For 9 crystals that contain potassium, the following table gives the maximum zone-centre phonon frequency without LO shift and minimum optical phonon frequency. These values come from calculations with MACE-MPA-0, carried out in MACE 0.3.16.

```
crystal            max. phonon at Γ, no LO shift (cm⁻¹)  min. optical phonon at Γ (cm⁻¹)
KLiSn4Br10 (I422)                                178.43                          -150.91
K3As5O9 (P31m)                                   819.01                            51.71
KMg4As2P (P4/mmm)                                286.47                            30.43
KLiSn4I10 (I422)                                 140.36                          -163.86
KHf2AlO6 (P4/mmm)                                818.49                          -313.12
K3SbO4 (P-43n)                                   705.91                           -39.14
K3Cr2AgO8 (P-3m1)                                943.84                           -34.94
RbKSb2O6 (P4/mmm)                                687.28                           121.74
KNbS3 (R3m)                                      363.52                            72.04
```

RbKSb2O6 stands out with a minimum optical phonon frequency of 121.74 cm⁻¹, the highest in the table, while the minimum optical phonon frequency of KHf2AlO6, at -313.12 cm⁻¹, is the lowest. No clear trend emerges when the minimum optical phonon frequency is set against the maximum zone-centre phonon frequency without LO shift for the crystals listed here. A close similarity in maximum zone-centre phonon frequency without LO shift does not guarantee one in minimum optical phonon frequency. K3As5O9 (819.01 cm⁻¹) and KHf2AlO6 (818.49 cm⁻¹) are a case in point, with a minimum optical phonon frequency of 51.71 cm⁻¹ and -313.12 cm⁻¹. The table lists phonon frequencies, and any negative value among them denotes an imaginary frequency. When such a value appears, the structure is not stable in the form considered.